## Mean nearest-neighbour distance and product of resistivity and mean free path computed for crystals of space group P3m1 that contain nitrogen

For 8 crystals of space group P3m1 that contain nitrogen, the mean nearest-neighbour distance and product of resistivity and mean free path were calculated at the PBEsol level using the unnamed code. The results are collected in the following table. The mean atomic mass is not a result of the calculations. It follows directly from the chemical formula.

| crystal | mean nearest-neighbour distance (Å) | resistivity × mean free path (×10⁻¹⁶ Ω m²) | mean atomic mass (u) |
|---|---|---|---|
| NbVCN | 2.102 | 9.748 | 42.5 |
| TiMoN | 2.065 | 11.398 | 52.6 |
| Zr2TaC2N | 2.248 | 11.378 | 66.9 |
| ZrTaCN | 2.254 | 17.915 | 74.5 |
| Ta2NbCN2 | 2.210 | 13.769 | 82.5 |
| Ta2Nb2CN | 2.164 | 11.538 | 95.6 |
| HfTaCN | 2.251 | 19.431 | 96.4 |
| Ta3MoN2 | 2.138 | 9.581 | 111.1 |

- The mean nearest-neighbour distance is largest for ZrTaCN and smallest for TiMoN, at 2.254 Å and 2.065 Å respectively.
- Crystals with a larger product of resistivity and mean free path tend to have a larger mean nearest-neighbour distance as well.
- Compare TiMoN and Ta3MoN2: the product of resistivity and mean free path is 11.398 ×10⁻¹⁶ Ω m² for TiMoN and 9.581 ×10⁻¹⁶ Ω m² for Ta3MoN2, so TiMoN has the larger product of resistivity and mean free path. Its mean nearest-neighbour distance, however, is smaller: 2.065 Å against 2.138 Å.
- A further exception is Ta2Nb2CN. Its product of resistivity and mean free path is larger than that of Zr2TaC2N (11.538 ×10⁻¹⁶ Ω m² against 11.378 ×10⁻¹⁶ Ω m²), yet its mean nearest-neighbour distance is smaller (2.164 Å against 2.248 Å).